The table lists 10 point defects in crystals that contain indium with their change in volume per atom and distance to the site's neighbours. All values were calculated with PBE in VASP 6.6.1.

| crystal | crystal structure | defect | change in volume (%) | mean distance to neighbours (Å) |
|---|---|---|---|---|
| AlInSbP | P3m1 | Cd-doped, cell of 36 atoms | −0.915 | 2.70 |
| In3AsN2 | P6_3mc | 25% Si | −0.786 | 2.63 |
| ZnIn2Se4 | I-42m | 10% Si | −0.731 | 2.34 |
| Al2GaInSb4 | Cm | Zn-doped, cell of 32 atoms | −0.463 | 2.67 |
| Ga2In2As3P | R3m | Si-doped, cell of 32 atoms | −0.362 | 2.53 |
| AlGaIn2P4 | R3m | Zn-doped, cell of 32 atoms | −0.268 | 2.42 |
| Al4InSb5 | R3m | Sn-doped, cell of 30 atoms | −0.063 | 2.71 |
| AlIn2Sb2As | Imm2 | Ge-doped, −4.5% biaxial strain in the (001) plane, cell of 30 atoms | 0.552 | 2.64 |
| GaIn4As5 | Imm2 | 10% Sn | 2.345 | 2.81 |
| Al5Ga2InN8 | P-42m | Hg-doped, cell of 32 atoms | 3.240 | 2.22 |

- Hg-doped Al5Ga2InN8 has the largest change in volume per atom in the table, 3.240 %. Cd-doped AlInSbP has the smallest, −0.915 %.
- Knowing the change in volume per atom of a crystal here does not tell us much about its distance to the site's neighbours.
- The mean change in volume per atom is 0.898 % for the 5 crystals that contain gallium, and −0.389 % for the rest.